### Calculated band gaps of crystals that contain fluorine

The table below holds 20 crystals that contain fluorine. Its columns give the band gaps. The values come from calculations with PBE in VASP. The column for mean atomic mass comes from the chemical formula alone.

| crystal | structure | mean atomic mass (u) | band gap (eV) |
|---|---|---|---|
| Tl3BrF2 | P-6m2 | 122 | 1.99 |
| Cs2GaTlI3F3 | R3m | 98 | 1.21 |
| Cs2Pb2Cl5F | Amm2 | 88 | 2.53 |
| AgPbOF | P4/nmm | 88 | 0.99 |
| PbF2 | fluorite | 82 | 4.42 |
| TlSnF3 | cubic perovskite | 76 | 0.70 |
| Zn3Ge3Sb4F4 | Imm2 | 70 | 0.00 |
| CdSnF4 | R-3m | 51 | 2.16 |
| Mg3Br4F2 | I4/mmm | 48 | 3.33 |
| InBTeF4 | F-43m | 47 | 0.00 |
| Cs2NaAlF6 | Fm-3m | 43 | 6.70 |
| CsLiZnF4 | P4/mmm | 40 | 3.92 |
| CsLiCuF4 | P4/mmm | 40 | 0.00 |
| Rb2KCrF6 | Fm-3m | 38 | 2.45 |
| YScF6 | P-3m1 | 31 | 5.70 |
| Fe2OF3 | Pmn2_1 | 31 | 0.00 |
| K2NiF4 | I4/mmm | 30 | 1.69 |
| NaAsF4 | R-3m | 29 | 3.89 |
| ScF3 | ReO3 type | 25 | 6.09 |
| CuBF4 | Cmcm | 25 | 1.87 |

Compare the mean atomic mass with the band gap. No clear pattern connects the two in this table.